This table covers 14 indium vacancies in crystals that contain phosphorus. Its columns hold the maximum shift of a host atom and outward shift of the neighbours, which we obtain from PBEsol calculations in the unnamed plane-wave code.

<table>
<tr><th>crystal</th><th>crystal structure</th><th>defect</th><th>max. shift of a host atom (Å)</th><th>mean outward shift of neighbours (Å)</th></tr>
<tr><td>Al2In2AsP3</td><td>Cm</td><td>In vacancy (site 2 of 2), +0.5% biaxial strain in the (001) plane, cell of 47 atoms</td><td>0.384</td><td>-0.21</td></tr>
<tr><td>AlIn2SbP2</td><td>Imm2</td><td>In vacancy (next to 4 P), cell of 29 atoms</td><td>0.351</td><td>-0.27</td></tr>
<tr><td>In6SbP5</td><td>Cm</td><td>In vacancy (site 6 of 6), cell of 35 atoms</td><td>0.344</td><td>-0.29</td></tr>
<tr><td>GaIn6P7</td><td>R3m</td><td>In vacancy (site 2 of 6), cell of 41 atoms</td><td>0.384</td><td>-0.30</td></tr>
<tr><td>In3SbAsP</td><td>Imm2</td><td>In vacancy (next to 2 As and 2 P), cell of 29 atoms</td><td>0.426</td><td>-0.30</td></tr>
<tr><td>In4SbAs2P</td><td>P3m1</td><td>In vacancy (next to 3 As and 1 Sb), cell of 31 atoms</td><td>0.488</td><td>-0.33</td></tr>
<tr><td>GaIn2As2P</td><td>Cm</td><td>In vacancy (next to 3 As and 1 P), cell of 35 atoms</td><td>0.410</td><td>-0.33</td></tr>
<tr><td>Al3In5P8</td><td>R3m</td><td>In vacancy (site 1 of 5), cell of 47 atoms</td><td>0.410</td><td>-0.34</td></tr>
<tr><td>In5As2P2N</td><td>R3m</td><td>In vacancy (site 5 of 5), cell of 29 atoms</td><td>0.509</td><td>-0.37</td></tr>
<tr><td>In3As2P</td><td>Imm2</td><td>In vacancy (next to 3 As and 1 P), cell of 29 atoms</td><td>0.455</td><td>-0.37</td></tr>
<tr><td>Al2In3As2P3</td><td>R3m</td><td>In vacancy (site 1 of 3), cell of 29 atoms</td><td>0.588</td><td>-0.38</td></tr>
<tr><td>InBP2</td><td>R3m</td><td>In vacancy, cell of 27 atoms</td><td>0.607</td><td>-0.41</td></tr>
<tr><td>AlGaIn4P6</td><td>Cm</td><td>In vacancy (site 2 of 4), cell of 35 atoms</td><td>0.781</td><td>-0.42</td></tr>
<tr><td>In5Sb2AsP2</td><td>Cm</td><td>In vacancy (site 2 of 5), cell of 29 atoms</td><td>2.303</td><td>-0.63</td></tr>
</table>

Where the outward shift of the neighbours is larger, the maximum shift of a host atom tends to be smaller. The In vacancy in Al2In2AsP3 and the In vacancy in In6SbP5 break the tendency. The outward shift of the neighbours is larger for the In vacancy in Al2In2AsP3 (-0.21 Å, against -0.29 Å), while the maximum shift of a host atom is larger for the In vacancy in Al2In2AsP3 (0.384 Å, against 0.344 Å). The maximum shift of a host atom ranges from 0.344 Å for the In vacancy in In6SbP5 to 2.303 Å for the In vacancy in In5Sb2AsP2.